## Surface energy and band gap for a set of films that contain potassium

The table lists the surface energy and band gap of 7 films that contain potassium, all calculated with r2SCAN in VASP 6.6.1.

| crystal | crystal structure | film | surface energy (J/m²) | band gap (eV) |
|---|---|---|---|---|
| Cs3K2AgSb2(10-10) | R-3m | 8.9 Å | 0.37 | 0.000 |
| RbKS3(100) | Cmc2_1 | 11.0 Å | 0.30 | 1.751 |
| K2S3(100) | Cmc2_1 | 10.8 Å | 0.30 | 1.752 |
| KZnP(11-20) | P6_3/mmc | 8.1 Å | 0.58 | 1.765 |
| KAgBr2(10-10) | P-3m1 | 7.3 Å | 0.15 | 2.851 |
| KSbO3(10-11) | R-3 | 13.6 Å | 0.75 | 3.165 |
| KCl(110) | rock salt | 8.8 Å | 0.30 | 5.141 |

Sorting the crystals by band gap did not bring the surface energies into any clear order. The largest band gap in the table, 5.141 eV, was found for KCl(110). The smallest, 0.000 eV, was found for Cs3K2AgSb2(10-10). The band gap of RbKS3(100), 1.751 eV, was close to that of KZnP(11-20), 1.765 eV. Their surface energies differed clearly, however: 0.30 J/m² against 0.58 J/m².